Films that contain silver and their calculated work function, surface energy and density of states near the Fermi level

This table holds calculated values of the work function, surface energy and density of states near the Fermi level for 11 films that contain silver, obtained with PBEsol in VASP 6.6.1.

\begin{tabular}{lrrrrr}
\hline
crystal & crystal structure & film & work function (eV) & surface energy (J/m²) & DOS within 0.2 eV of the Fermi level (states/eV per atom) \\
\hline
InAgBi(100) & Imm2 & 8.0 Å & 4.08 & 0.425 & 0.375 \\
In5Ag2(001) & C2/m & 21.3 Å & 3.96 & 0.520 & 0.428 \\
Ag3Sb(100) & Pmmn & 4.8 Å & 4.37 & 0.660 & 0.206 \\
LiCdAg2(110) & P4/mmm & 6.8 Å & 4.03 & 0.815 & 0.378 \\
Li4AlCu2Ag(11-20) & R-3m & 6.4 Å & 3.57 & 0.864 & 0.441 \\
LaMgAg2(110) & Heusler & 7.6 Å & 2.99 & 0.874 & 0.693 \\
Ag2O(11-20) & CdI2 type & 4.6 Å & 5.22 & 1.070 & 0.973 \\
LaAg2(110) & Imma & 6.0 Å & 3.37 & 1.109 & 0.954 \\
Al6Ag(100) & C2/m & 4.3 Å & 4.45 & 1.167 & 0.522 \\
ZnAl4Ag2Pd(010) & Amm2 & 4.5 Å & 4.43 & 1.251 & 0.520 \\
Ag2Pd3Sn(010) & C2/m & 4.2 Å & 4.71 & 1.356 & 0.519 \\
\hline
\end{tabular}

Crystals with a higher density of states near the Fermi level tend to have a higher surface energy as well, though the relation is not strict. An exception is Ag2O(11-20): its density of states near the Fermi level of 0.973 states/eV per atom is higher than that of Ag2Pd3Sn(010) (0.519 states/eV per atom), while its surface energy of 1.070 J/m² is lower than that of Ag2Pd3Sn(010) (1.356 J/m²).

The density of states near the Fermi level is highest for Ag2O(11-20), at 0.973 states/eV per atom, and lowest for Ag3Sb(100), at 0.206 states/eV per atom. With 0.375 states/eV per atom and 0.378 states/eV per atom, the density of states near the Fermi level of InAgBi(100) and LiCdAg2(110) is almost equal, while the surface energy is 0.425 J/m² for InAgBi(100) and 0.815 J/m² for LiCdAg2(110).